This table summarises the electron affinity, ionisation energy, band gap and surface energy of 9 films with (110) faces that contain fluorine. Each value comes from an r2SCAN calculation run in GPAW 26.7.0.

| crystal | crystal structure | film | electron affinity (eV) | ionisation energy (eV) | band gap (eV) | surface energy (J/m²) |
|---|---|---|---|---|---|---|
| ZnF2(110) | rutile | 13.6 Å | 4.7 | 8.47 | 3.7 | 0.559 |
| Cs2PtF6(110) | Fm-3m | 12.7 Å | 4.0 | 6.93 | 3.0 | 0.153 |
| Rb2SiF6(110) | Fm-3m | 8.9 Å | 0.9 | 8.50 | 7.6 | 0.209 |
| K2SiF6(110) | Fm-3m | 8.6 Å | 0.9 | 8.73 | 7.9 | 0.221 |
| Cs2SiF6(110) | Fm-3m | 9.4 Å | 0.8 | 8.20 | 7.4 | 0.186 |
| NaF(110) | rock salt | 11.3 Å | 0.8 | 6.58 | 5.8 | 0.744 |
| RbNaF2(110) | P4/mmm | 5.3 Å | 0.6 | 5.73 | 5.2 | 0.105 |
| SrF2(110) | fluorite | 16.3 Å | 0.5 | 6.82 | 6.3 | 0.649 |
| CsKF2(110) | P4/mmm | 11.4 Å | 0.3 | 5.55 | 5.2 | 0.098 |

The electron affinity and the ionisation energy broadly move together: crystals with a larger electron affinity mostly show a higher ionisation energy. ZnF2(110) and K2SiF6(110) go against this tendency. ZnF2(110) has the larger electron affinity (4.7 eV against 0.9 eV), yet its ionisation energy is lower (8.47 eV against 8.73 eV). The largest electron affinity in the table belongs to ZnF2(110), at 4.7 eV, and the smallest to CsKF2(110), at 0.3 eV.